### Crystals of space group P4/nmm: elastic constant C11, minimum optical phonon frequency and transverse speed of sound

For 20 crystals of space group P4/nmm, the elastic constant C11, minimum optical phonon frequency and transverse speed of sound were calculated with r2SCAN in the unnamed code. The results are listed in the table below.

| crystal | C11 (GPa) | min. optical phonon at Γ (cm⁻¹) | transverse speed of sound (km/s) |
|---|---|---|---|
| TaNbC2 | 604 | 126.9 | 4.439 |
| HfTaC2 | 571 | 113.4 | 4.055 |
| TaVN | 531 | 109.2 | 3.661 |
| HfTiC2 | 498 | 127.5 | 4.558 |
| TaNbN | 460 | 99.1 | 3.065 |
| ZrVN | 405 | 174.5 | 4.648 |
| WO3 | 355 | −172.4 | 3.762 |
| WSiAs | 247 | 115.6 | 2.894 |
| TaRuGe | 238 | 95.9 | 2.395 |
| TiRuGe | 217 | 141.2 | 2.780 |
| ZrGeTe | 171 | 68.0 | 2.294 |
| ZrAg | 159 | 124.7 | 2.492 |
| ZrSnTe | 152 | 78.3 | 2.747 |
| LaRuC | 141 | 40.7 | 2.081 |
| ThSb2 | 130 | 48.2 | 1.980 |
| YTiGa | 122 | 101.1 | 2.871 |
| ThSbTe | 108 | 54.7 | 2.018 |
| NaMgAs | 84 | 80.8 | 2.771 |
| NaZnGe | 63 | 90.1 | 2.158 |
| NaLiTe | 54 | 72.4 | 2.134 |

Of the crystals listed, TaNbC2 has the highest elastic constant C11, 604 GPa, and NaLiTe has the lowest, 54 GPa. As a rule, a higher transverse speed of sound goes with a higher elastic constant C11, though not in every case. YTiGa and TaRuGe run against this tendency. Although the transverse speed of sound of YTiGa is higher, 2.871 km/s as against 2.395 km/s, its elastic constant C11 (122 GPa) is lower than that of TaRuGe (238 GPa). The tendency is also broken by NaMgAs and ZrGeTe. Although the transverse speed of sound of NaMgAs is higher, at 2.771 km/s against 2.294 km/s, its elastic constant C11 of 84 GPa is lower than the 171 GPa of ZrGeTe. Among the 5 crystals that contain tantalum, the elastic constant C11 averages 481 GPa, and among the others it averages 194 GPa. Negative entries in the phonon table stand for imaginary frequencies, which indicate that the structure is unstable in the given form.